We have now calculated the density of states near the Fermi level and work function for 15 films that contain nitrogen, using LDA in VASP, and the results are collected in the table.

| crystal | crystal structure | film | DOS within 0.2 eV of the Fermi level (states/eV per atom) | work function (eV) |
|---|---|---|---|---|
| HfN(001) | rock salt | 6.8 Å | 0.3 | 2.63 |
| TiN(001) | rock salt | 12.6 Å | 0.3 | 3.21 |
| ZrTiN(100) | Pmn2_1 | 7.8 Å | 0.8 | 3.33 |
| ZrN(10-10) | NiAs type | 8.2 Å | 0.4 | 3.60 |
| ZrMoCN(11-20) | P3m1 | 6.0 Å | 0.7 | 3.92 |
| HfMoCN(11-20) | P3m1 | 5.9 Å | 0.6 | 4.18 |
| TaWN2(11-20) | P3m1 | 7.5 Å | 0.5 | 4.18 |
| HfTi2CN2(10-10) | P-3m1 | 10.6 Å | 0.4 | 4.20 |
| Mo2N(10-11) | R-3m | 12.2 Å | 0.6 | 4.25 |
| HfWN2(11-20) | P-6m2 | 4.4 Å | 0.8 | 4.27 |
| Ti6C5N(010) | C2/m | 13.5 Å | 0.3 | 4.29 |
| WMoN2(11-20) | P3m1 | 8.7 Å | 0.5 | 4.49 |
| TaN(11-20) | – | 7 Å, Ta at the surface | 0.5 | 4.66 |
| Ta2NbCN2(010) | Amm2 | 18.2 Å | 0.4 | 4.69 |
| TaNb2N3(11-20) | – | 9 Å, Ta at the surface | 0.6 | 4.72 |

The work function ranges from 2.63 eV for HfN(001) up to 4.72 eV for TaNb2N3(11-20). The work function and the density of states near the Fermi level don't seem to be connected in any clear way here. For the 4 crystals that contain tantalum, the work function comes to 4.56 eV on average, against 3.85 eV for the remaining ones.